## Crystals of space group Pmm2 that contain sulfur: band gap, isotopically pure lattice thermal conductivity at 300 K, lattice parameter a and density from calculation

The table lists the calculated band gap, isotopically pure lattice thermal conductivity at 300 K, lattice parameter a and density of 7 crystals of space group Pmm2 that contain sulfur, obtained at the PBEsol level with the unnamed plane-wave code.

| crystal | band gap (eV) | lattice thermal conductivity at 300 K, single isotopes (W/(m K)) | a (Å) | density (g/cm³) |
|---|---|---|---|---|
| Zn4SeS3 | 1.74 | 21 | 3.84 | 4.54 |
| Zn3CdS4 | 1.67 | 15 | 3.85 | 4.43 |
| Cd4SeS3 | 0.80 | 9 | 4.16 | 5.08 |
| MgZn5S6 | 2.21 | 21 | 3.82 | 3.81 |
| MgCdSeS | 1.58 | 8 | 4.16 | 4.07 |
| Hg4SeS3 | 0.00 | 1 | 4.20 | 7.75 |
| CdHgSeS | 0.00 | 2 | 4.23 | 6.59 |

The density and the band gap tended to move in opposite directions in this table. Not every pair followed this tendency. Zn4SeS3 had the higher density (4.54 g/cm³ against 4.07 g/cm³ for MgCdSeS), yet its band gap was larger: 1.74 eV against 1.58 eV. No crystal in the table exceeded the density of Hg4SeS3, which came to 7.75 g/cm³, and none fell below the 3.81 g/cm³ of MgZn5S6. The series Zn4SeS3 4.54 g/cm³, Cd4SeS3 5.08 g/cm³, Hg4SeS3 7.75 g/cm³ replaced one element by the next one down its group, and the density rose with each step.